Listed here are 9 indium-doped crystals together with their change in volume per atom, distance to the site's neighbours and substitution energy, each obtained from a MACE-MPA-0 calculation in MACE.

```
crystal,crystal structure,defect,change in volume (%),mean distance to neighbours (Å),substitution energy (eV)
SrZrO3,Pnma,"In-doped, cell of 40 atoms",0.48,2.19,6.30
MgCN2,P6_3/mmc,"In-doped, cell of 72 atoms",-0.34,2.28,2.36
MgZnSe2,I-42d,"In-doped, cell of 32 atoms",0.10,2.66,1.75
Al6CuPt,P4/mmm,"In-doped, cell of 32 atoms",1.75,2.95,0.67
Ti2AlN,P6_3/mmc,"In-doped, cell of 32 atoms",1.19,2.94,0.47
Al3Ag,Cmmm,"In-doped, cell of 32 atoms",1.82,2.96,0.46
Zn2CdS3,I-4m2,"In-doped, cell of 30 atoms",-0.28,2.51,0.44
CdSiAs2,I-42d,"In-doped, cell of 32 atoms",-0.24,2.68,0.08
MgAl,R-3m,"In-doped, cell of 32 atoms",1.33,3.10,-0.09
```

Among these crystals, In-doped MgAl has the largest distance to the site's neighbours, at 3.10 Å, and In-doped SrZrO3 the smallest, at 2.19 Å. Taken as a whole, the table shows a tendency for the change in volume per atom to be larger in crystals whose distance to the site's neighbours is larger.

Not every pair follows the pattern. For In-doped Zn2CdS3 and In-doped SrZrO3, the distances to the site's neighbours are 2.51 Å and 2.19 Å, so In-doped Zn2CdS3 has the larger distance to the site's neighbours, yet the changes in volume per atom are -0.28 % and 0.48 %, and the change in volume per atom of In-doped Zn2CdS3 is the smaller one. Averaged over the 4 crystals that contain aluminium, the distance to the site's neighbours is 2.99 Å, compared with 2.46 Å for the rest. All defects here are neutral. Their energies refer to atoms exchanged with the pure elements.